Calculated density of states near the Fermi level and volume per atom of crystals that contain cadmium

Collected here are the density of states near the Fermi level and volume per atom of 10 crystals that contain cadmium, as obtained from PBE+D3(BJ) calculations in GPAW. Derived from the formula alone, the mean atomic mass is not a calculated result.

```
crystal       structure  mean atomic mass (u)  DOS within 0.2 eV of the Fermi level (states/eV per atom)  volume per atom (Å³)
CdPbTe2           P-6m2                   144                                                      0.043                 38.73
Cd2C       antifluorite                    79                                                      0.127                 16.24
CdHgAsCl           P3m1                   106                                                      0.161                 29.94
CdTe          NiAs type                   120                                                      0.206                 27.44
CdSnS3              R3m                    65                                                      0.241                 21.58
Cd2AgAu         Heusler                   132                                                      0.246                 18.37
CdAg2GeO4         P-3m1                    58                                                      0.340                 12.95
Li3Cd             Fm-3m                    33                                                      0.425                 16.75
CdNiO4             Amm2                    39                                                      0.490                 10.70
CdAu2GeO4         P-3m1                    80                                                      0.547                 13.58
```

A tendency can be seen for the volume per atom to be smaller in crystals whose density of states near the Fermi level is higher. CdSnS3 and Cd2C run against this tendency: the density of states near the Fermi level of CdSnS3 is higher (0.241 states/eV per atom against 0.127 states/eV per atom), yet its volume per atom is larger (21.58 Å³ against 16.24 Å³). CdAu2GeO4 has the highest density of states near the Fermi level in the table, 0.547 states/eV per atom, and CdPbTe2 the lowest density of states near the Fermi level, 0.043 states/eV per atom. Taken on their own, the 3 crystals that contain oxygen give a mean density of states near the Fermi level of 0.459 states/eV per atom, against 0.207 states/eV per atom for the rest.